Computed lattice parameter a, band gap and formation energy, crystals of space group P3 that contain oxygen

The table below lists the lattice parameter a, band gap and formation energy of 8 crystals of space group P3 that contain oxygen, which we calculate with PBE in CP2K. The column for mean atomic mass comes from the formula alone.

| crystal | a (Å) | mean atomic mass (u) | band gap (eV) | formation energy (eV/atom) |
|---|---|---|---|---|
| ZrSi2GeO8 | 5.32 | 29.00 | 4.343 | -2.487 |
| HfSi2GeO8 | 5.32 | 36.27 | 4.323 | -2.540 |
| HfSiGe2O8 | 5.30 | 39.99 | 4.161 | -2.193 |
| ZrSiGe2O8 | 5.34 | 32.71 | 4.101 | -2.167 |
| WSiGe2O8 | 5.27 | 40.43 | 3.400 | -1.845 |
| SiGe2SnO8 | 5.27 | 35.00 | 2.675 | -1.643 |
| Si2GePbO8 | 5.26 | 38.67 | 1.703 | -1.787 |
| WSi2GeO8 | 5.22 | 36.72 | 0.000 | -1.912 |

- Crystals with a larger band gap mostly have a larger lattice parameter a as well.
- One departure is seen for ZrSi2GeO8, whose band gap of 4.343 eV is larger than the 4.101 eV of ZrSiGe2O8, while its lattice parameter a of 5.32 Å is smaller than the 5.34 Å of ZrSiGe2O8.
- For lattice parameter a, the values run between 5.22 Å for WSi2GeO8 and 5.34 Å for ZrSiGe2O8.